## Single layers, calculated maximum atomic spin moment, ionisation energy and electron affinity

Listed below are the maximum atomic spin moment, ionisation energy and electron affinity of 9 single layers. All values were obtained from calculations with PBE in CP2K. The crystal structures had been relaxed with PBEsol before these calculations.

| crystal | max. spin moment of an atom (μB) | ionisation energy (eV) | electron affinity (eV) |
|---|---|---|---|
| VTe2 | 1.387 | 4.9 | 4.758 |
| MgNiCl4 | 1.464 | 7.0 | 5.438 |
| NiHgCl4 | 1.468 | 6.9 | 5.362 |
| CdNiCl4 | 1.479 | 7.0 | 5.376 |
| NiI2O8 | 1.482 | 7.9 | 6.680 |
| NiCl2O8 | 1.617 | 7.9 | 6.040 |
| CrPS4 | 3.127 | 5.8 | 5.015 |
| CrGeTe3 | 3.501 | 4.7 | 4.468 |
| MnNiCl4 | 4.780 | 6.1 | 5.465 |

The maximum atomic spin moment and the ionisation energy do not appear to be related in any clear way here. The smallest maximum atomic spin moment is obtained for VTe2, with 1.387 μB, and the largest for MnNiCl4, with 4.780 μB.